For 7 crystals of space group P4/mbm that contain indium, we calculated the formation energy and lattice parameter a with PET-OMat-S, using UPET 0.3.1, and gathered the results in the table.

```
crystal,formation energy (eV/atom),a (Å)
Sc2InNi2,-0.536,7.1668
Zr2InCo2,-0.371,7.2079
Zr2InNi2,-0.516,7.2094
Zr2InAu2,-0.508,7.5491
La2InNi2,-0.453,7.7186
La2InCu2,-0.343,8.0092
Ti2In5,-0.154,10.1248
```

Ti2In5 has the largest lattice parameter a in the table, at 10.1248 Å, and Sc2InNi2 the smallest, at 7.1668 Å. There is a clear tendency here for a higher formation energy to come with a larger lattice parameter a.

Zr2InCo2 and Zr2InAu2 go against this trend. Zr2InCo2 has the higher formation energy (-0.371 eV/atom against -0.508 eV/atom), yet its lattice parameter a is smaller, at 7.2079 Å against 7.5491 Å. Averaged over the 3 crystals that contain zirconium, the lattice parameter a is 7.3221 Å. Averaged over all the others, it is 8.2549 Å.